## Computed net spin moments per atom of crystals that contain platinum

The table below lists net spin moments per atom for 7 crystals that contain platinum. These are calculated values, obtained with LDA (VWN) using FLEUR. For the structures themselves, a relaxation with PBEsol was done first, and these calculations start from it. The average atomic mass is just a consequence of the composition, so it is not an output of the calculations.

\begin{tabular}{lrr}
\hline
crystal & net moment per atom (μB) & mean atomic mass (u) \\
\hline
Co2Cu4Pt (R3m) & 0.5 & 81 \\
CoNiPd2Pt2 (P4mm) & 0.7 & 120 \\
CoCuPt (Imm2) & 0.7 & 106 \\
MnNi5PtRu (Immm) & 0.8 & 81 \\
FeCoPt2 (Pmm2) & 1.3 & 126 \\
MnPt (R-3m) & 1.9 & 125 \\
GdPtBi (P4\_2/mmc) & 2.4 & 187 \\
\hline
\end{tabular}

At the top end of the net spin moment per atom column sits GdPtBi with 2.4 μB. At the bottom end sits Co2Cu4Pt with 0.5 μB. In most cases, a crystal whose net spin moment per atom is larger also has a mean atomic mass that is higher. The trend does not hold everywhere. MnNi5PtRu has a larger net spin moment per atom than CoNiPd2Pt2 (0.8 μB vs. 0.7 μB), and still its mean atomic mass (81 u) is lower than that of CoNiPd2Pt2 (120 u). The mean net spin moment per atom is 0.8 μB for the 4 crystals that contain cobalt and 1.7 μB for all the others.